**Calculated electron affinity and surface energy of films that contain germanium**

Calculated electron affinity and surface energy are given below for 12 films that contain germanium. All values were obtained with r2SCAN using the unnamed code.

```
crystal           crystal structure    film  electron affinity (eV)  surface energy (J/m²)
Sc2Ge2Te4Se(010)                 Cm   5.8 Å                     3.6                   0.16
GeSn4Te5(100)                    I4  14.7 Å                     3.7                   0.23
Si2GeC(11-20)                  P3m1   8.6 Å                     4.5                   0.32
Ag2HgGeSe4(100)               I-42m   8.8 Å                     5.2                   0.44
SrGeF6(110)                   Fm-3m   5.9 Å                     2.4                   0.52
GeSn3C2(11-20)                 P3m1   3.8 Å                     4.1                   0.73
GeSn2C(100)                  Pmn2_1   3.9 Å                     3.8                   0.75
Mg2Ge(110)             antifluorite  11.2 Å                     3.6                   0.90
ZnGeO3(11-20)                   R-3   7.5 Å                     4.9                   1.31
CdGeN2(010)                  Pna2_1   6.9 Å                     4.5                   1.60
ZrGe2O6(10-10)                P-31m  12.7 Å                     4.0                   1.68
GeN2(001)                      Pa-3   7.0 Å                     3.8                   1.91
```

The surface energy and the electron affinity do not appear to be related in any consistent way here. Of the crystals listed, Ag2HgGeSe4(100) has the largest electron affinity (5.2 eV) and SrGeF6(110) the smallest (2.4 eV).